# Density and volume per atom computed for crystals that contain zirconium

For 9 crystals that contain zirconium, the table gives the density and volume per atom as calculated in UPET at the PET-MAD-S 1.6 level. Mean atomic masses need no calculation of the kind above. They are read off the chemical formula.

| crystal | structure | density (g/cm³) | volume per atom (Å³) | mean atomic mass (u) |
|---|---|---|---|---|
| ZrHf3C4 | Cmmm | 11.06 | 12.660 | 84.34 |
| Zr3Hf3CN5 | P31m | 10.34 | 11.930 | 74.27 |
| ZrHfCN | Cm | 9.95 | 12.334 | 73.93 |
| Zr2HfC3 | I4/mmm | 8.49 | 12.948 | 66.16 |
| Zr2WMo3N6 | Cm | 9.41 | 10.860 | 61.52 |
| Zr3N2 | R-3m | 6.68 | 15.009 | 60.34 |
| Zr2HfMoF12 | R-3m | 3.96 | 17.962 | 42.80 |
| ZrTi2VC4 | C2/m | 5.57 | 10.656 | 35.74 |
| ZrAl4C4 | P-3m1 | 3.85 | 11.849 | 27.47 |

The density is highest for ZrHf3C4, at 11.06 g/cm³, and lowest for ZrAl4C4, at 3.85 g/cm³. Compared pair by pair, the crystal whose mean atomic mass is higher usually has the higher density too.

Zr2HfC3 and Zr2WMo3N6 run counter to this tendency. The mean atomic mass of Zr2HfC3 (66.16 u) exceeds that of Zr2WMo3N6 (61.52 u), whereas the density of Zr2HfC3 (8.49 g/cm³) is lower than that of Zr2WMo3N6 (9.41 g/cm³). Density is mean atomic mass over volume per atom. The atoms of Zr2HfC3 are heavier than those of Zr2WMo3N6, but the volume per atom of 12.948 Å³ against 10.860 Å³ is larger by more, so Zr2HfC3 is less dense. For the 4 entries that contain nitrogen, the mean density comes to 9.09 g/cm³. The other entries average 6.59 g/cm³.